For 10 crystals with the zinc-blende structure, the maximum atomic spin moment and volume per atom were calculated with PBEsol, using VASP, and are collected in the table that follows.

```
crystal  max. spin moment of an atom (μB)  volume per atom (Å³)
VN                                    0.1                  10.5
MoP                                   0.7                  19.3
TiTe                                  1.6                  31.0
FeGe                                  1.8                  18.7
FeTe                                  2.3                  23.9
CrGe                                  2.3                  20.7
MnSb                                  3.8                  28.0
GdS                                   6.7                  29.1
GdO                                   6.8                  18.7
GdN                                   6.8                  18.4
```

Of the crystals in the table, TiTe has the largest volume per atom, at 31.0 Å³, and VN the smallest, at 10.5 Å³. For these crystals, knowing the maximum atomic spin moment tells us little about the volume per atom. The maximum atomic spin moment hardly distinguishes GdS (6.7 μB) from GdO (6.8 μB). The volume per atom, however, does: 29.1 Å³ for GdS, 18.7 Å³ for GdO.